Crystals that contain antimony: band gap, formation energy and mean nearest-neighbour distance

The table below lists the band gap, formation energy and mean nearest-neighbour distance of 8 crystals that contain antimony, calculated with PBE+D3(BJ) in VASP.

| crystal | structure | band gap (eV) | formation energy (eV/atom) | mean nearest-neighbour distance (Å) |
|---|---|---|---|---|
| GaSbTe2Se | R3m | 0.000 | -0.2097 | 2.845 |
| Ga2SbAs | P3m1 | 0.000 | -0.1602 | 2.515 |
| Ga2Sb2Te5Se | Cm | 0.000 | -0.1588 | 2.804 |
| VBi2SbI2 | P-6m2 | 0.000 | 0.1029 | 3.036 |
| BiSb3TeSe2S3 | Cm | 0.211 | -0.2743 | 2.768 |
| Bi4Sb4Te3Se3S6 | Pm | 0.244 | -0.2808 | 2.802 |
| Sb4Te4SeS | Cm | 0.248 | -0.1666 | 2.899 |
| Bi4Sb4Te6Se5S | Pm | 0.284 | -0.2746 | 2.959 |

The 4 crystals that contain sulfur have a mean band gap of 0.247 eV, against 0.000 eV for the others. As a rule, though not without exceptions, a higher formation energy goes together with a smaller band gap in this table. This does not hold for Sb4Te4SeS and BiSb3TeSe2S3. Although the formation energy of Sb4Te4SeS is higher (-0.1666 eV/atom compared with -0.2743 eV/atom), its band gap is larger (0.248 eV compared with 0.211 eV). It should be kept in mind that such calculations do not show whether every one of these crystals can be made. Some are known only as hypothetical structures.